# Table of minimum optical phonon frequency and lattice parameter a for crystals with the Heusler structure that contain molybdenum

This table gives minimum optical phonon frequency and lattice parameter a for 10 crystals with the Heusler structure that contain molybdenum. Calculations done in GPAW 26.7.0 at the PBE level.

| crystal | min. optical phonon at Γ (cm⁻¹) | a (Å) |
|---|---|---|
| Ti2PtMo | 176.03 | 6.288 |
| Ta2CoMo | 141.83 | 6.313 |
| TaWMo2 | 161.08 | 6.395 |
| RuWMo2 | -35.24 | 6.281 |
| TaNbMo2 | 182.50 | 6.456 |
| Ti2AlMo | 162.83 | 6.354 |
| NbWMo2 | 181.86 | 6.390 |
| Ta2OsMo | 158.80 | 6.405 |
| AlRu2Mo | 139.72 | 6.114 |
| AlNi2Mo | 138.94 | 5.908 |

For lattice parameter a, TaNbMo2 is at the top with 6.456 Å and AlNi2Mo at the bottom with 5.908 Å. Trend: larger lattice parameter a, higher minimum optical phonon frequency. It holds for most rows, not all.

Ta2OsMo is an exception with respect to Ti2PtMo. Its lattice parameter a is larger (6.405 Å against 6.288 Å), but its minimum optical phonon frequency is lower (158.80 cm⁻¹ against 176.03 cm⁻¹). The 3 crystals that contain aluminium average 6.125 Å in lattice parameter a. The others average 6.361 Å. Close in lattice parameter a, not in minimum optical phonon frequency. Ti2PtMo: 6.288 Å and 176.03 cm⁻¹. RuWMo2: 6.281 Å and -35.24 cm⁻¹. The table lists some phonon frequencies as negative. These are imaginary frequencies. They show that this form of the structure is not stable.